# Density and mean nearest-neighbour distance in crystals that contain rhodium

This table covers 13 crystals that contain rhodium. It gives their density and mean nearest-neighbour distance, calculated with PBE. The program was the unnamed code.

```json
[
  {"crystal": "Pt5Rh3 (I4/mmm)", "density (g/cm³)": 17.721, "mean nearest-neighbour distance (Å)": 2.77},
  {"crystal": "Al3RhRu2 (Pmmm)", "density (g/cm³)": 7.901, "mean nearest-neighbour distance (Å)": 2.59},
  {"crystal": "Al6CoRh5 (Cmmm)", "density (g/cm³)": 7.689, "mean nearest-neighbour distance (Å)": 2.56},
  {"crystal": "RhRu5 (Pmm2)", "density (g/cm³)": 12.197, "mean nearest-neighbour distance (Å)": 2.65},
  {"crystal": "Al6NiRh3Ru2 (Pmmm)", "density (g/cm³)": 7.602, "mean nearest-neighbour distance (Å)": 2.55},
  {"crystal": "Pt3Rh5 (I4/mmm)", "density (g/cm³)": 15.600, "mean nearest-neighbour distance (Å)": 2.75},
  {"crystal": "RhRu11 (Pmm2)", "density (g/cm³)": 12.196, "mean nearest-neighbour distance (Å)": 2.65},
  {"crystal": "Ta3RhO8 (P2/m)", "density (g/cm³)": 8.914, "mean nearest-neighbour distance (Å)": 1.98},
  {"crystal": "NiCu2Rh (Pmm2)", "density (g/cm³)": 9.710, "mean nearest-neighbour distance (Å)": 2.56},
  {"crystal": "RhBi (NiAs type)", "density (g/cm³)": 11.990, "mean nearest-neighbour distance (Å)": 2.80},
  {"crystal": "NiCuRh2F12 (P-1)", "density (g/cm³)": 4.584, "mean nearest-neighbour distance (Å)": 1.95},
  {"crystal": "ZnRh2O4 (spinel)", "density (g/cm³)": 6.976, "mean nearest-neighbour distance (Å)": 2.04},
  {"crystal": "CoNiCuRh (Pmm2)", "density (g/cm³)": 9.661, "mean nearest-neighbour distance (Å)": 2.53}
]
```

The mean nearest-neighbour distance is largest for RhBi, 2.80 Å, and smallest for NiCuRh2F12, 1.95 Å. The mean nearest-neighbour distance and the density tend to rise together. A larger mean nearest-neighbour distance usually comes with a higher density.

Not every pair fits. For Al6NiRh3Ru2 the mean nearest-neighbour distance is 2.55 Å and the density is 7.602 g/cm³. For Ta3RhO8 they are 1.98 Å and 8.914 g/cm³. The density of Al6NiRh3Ru2 is lower, although its mean nearest-neighbour distance is larger. Al6CoRh5 is also an exception. Its mean nearest-neighbour distance is larger than that of CoNiCuRh, 2.56 Å against 2.53 Å. Yet its density is lower: 7.689 g/cm³ against 9.661 g/cm³. Compare Pt5Rh3 and RhBi. Mean nearest-neighbour distance: 2.77 Å and 2.80 Å. Density: 17.721 g/cm³ and 11.990 g/cm³. Similar mean nearest-neighbour distance, different density.